## Calculated lattice parameter a and density of crystals of space group P3_221 that contain oxygen

For 6 crystals of space group P3_221 that contain oxygen we compute the lattice parameter a and density with r2SCAN, using VASP, and collect the results in the table below. The formula of each crystal fixes its mean atomic mass, so this column is not a computed result.

```
crystal  a (Å)  density (g/cm³)  mean atomic mass (u)
TiO2     5.720             2.24                 26.62
SiO2     4.925             2.63                 20.03
CO2      4.026             3.40                 14.67
GeO2     4.984             4.26                 34.88
HfO2     6.127             4.79                 70.16
SnO2     5.250             5.04                 50.24
```

A larger lattice parameter a tends to go with a higher mean atomic mass in this table. TiO2 and GeO2 depart from the trend. With a lattice parameter a of 5.720 Å, TiO2 exceeds GeO2 (4.984 Å), yet the mean atomic mass of TiO2, 26.62 u, is lower than that of GeO2, 34.88 u. For the lattice parameter a, HfO2 marks the upper end of the table at 6.127 Å, and CO2 marks the lower end at 4.026 Å.